Listed here are 11 crystals that contain titanium together with their mean nearest-neighbour distance and formation energy, each calculated with PBE in the unnamed plane-wave code.

```
crystal             mean nearest-neighbour distance (Å)  formation energy (eV/atom)
Y4Ti3NiO12 (P-1)                                  2.048                       −3.05
ZrTi3O8 (I-42m)                                   1.903                       −3.04
HfTi2NbO8 (Cmm2)                                  1.993                       −2.99
ZrHf6TiC2N6 (Pm)                                  2.254                       −1.52
HfTi4Nb2N7 (R3m)                                  2.156                       −1.48
Ti3Co2NiSi2Ge (Pm)                                2.423                       −0.74
HfTi3Si3Ge (Pm)                                   2.539                       −0.73
Ti3WC4 (R-3m)                                     2.164                       −0.70
TiTaAlC (P-3m1)                                   2.329                       −0.67
Ti4Pt3RuSi8 (Pm)                                  2.471                       −0.49
TiNbSi4 (Amm2)                                    2.520                       −0.49
```

Crystals with a larger mean nearest-neighbour distance tend to have a higher formation energy as well. Comparing Ti3Co2NiSi2Ge with Ti3WC4 gives a counterexample. The mean nearest-neighbour distance is larger for Ti3Co2NiSi2Ge (2.423 Å against 2.164 Å), while the formation energy is lower (−0.74 eV/atom against −0.70 eV/atom). The mean nearest-neighbour distance ranges from 1.903 Å for ZrTi3O8 to 2.539 Å for HfTi3Si3Ge.